Below are formation energy, volume per atom and minimum optical phonon frequency for 6 crystals of space group R32. These are calculated values, obtained with PBE in GPAW 26.7.0. Mean atomic masses are given from the formula and are not calculation results.

```
crystal	formation energy (eV/atom)	volume per atom (Å³)	mean atomic mass (u)	min. optical phonon at Γ (cm⁻¹)
LaYAl2O6	-3.24	10.8	37.8	-90
Li5Bi	-0.28	19.8	40.6	101
LaLuAl2O6	-3.19	10.8	46.4	-110
GaInS3	-0.51	20.8	56.1	64
TaNb2N3	-1.16	10.9	68.1	241
Zr3Te2S	-1.06	22.1	93.5	113
```

The minimum optical phonon frequency ranges from -110 cm⁻¹ for LaLuAl2O6 to 241 cm⁻¹ for TaNb2N3. Where the minimum optical phonon frequency is higher, the mean atomic mass is mostly higher too. Compare LaYAl2O6 with LaLuAl2O6. The minimum optical phonon frequency is -90 cm⁻¹ for LaYAl2O6 and -110 cm⁻¹ for LaLuAl2O6. The mean atomic mass is 37.8 u for LaYAl2O6 and 46.4 u for LaLuAl2O6, so LaYAl2O6 has the lower mean atomic mass despite its higher minimum optical phonon frequency. Phonon frequencies are listed in the table. Any negative value denotes an imaginary frequency. This indicates that the structure is unstable in its present form.